The table below lists formation energy, volume per atom and density for 15 crystals that contain platinum, calculated with PBEsol in VASP. Whether all of these crystals can be made is not something these calculations can tell. Some exist only on paper.

```
crystal            formation energy (eV/atom)  volume per atom (Å³)  density (g/cm³)
PdPtSe4 (P2/m)                          −0.37                  19.5              8.8
La3Pt (P6_3/mmc)                        −0.38                  27.5              9.2
Fe3Co3Ni5Pt (Pm)                        −0.08                  11.0             10.5
Ni3PtSiSn (P3m1)                        −0.35                  13.4             10.7
Pt4As7N (R3)                            −0.30                  16.9             10.8
PdPtSiGe (Pmc2_1)                       −0.59                  15.4             10.9
YCdPt2P (P4/nmm)                        −0.64                  19.0             10.9
NiPtIr2Si4 (Pm)                         −0.74                  13.8             11.3
CoPtB2 (Pmn2_1)                         −0.22                   9.3             12.3
Pt4Si3Ge (Cmc2_1)                       −0.68                  15.2             12.8
ZnPt (CsCl type)                        −0.51                  14.0             15.5
MgCdPt4 (P-6)                           −0.40                  15.6             16.2
Pt3Rh (Cmmm)                             0.00                  14.6             19.5
ZnAu5Pt6 (P-6m2)                        −0.04                  15.7             19.6
Au4Pt (R-3m)                             0.01                  16.5             19.7
```

Across these crystals, the volume per atom does not follow the density in any obvious way. Mean atomic mass in u divided by volume per atom in Å³, times 1.6605, gives the density in g/cm³.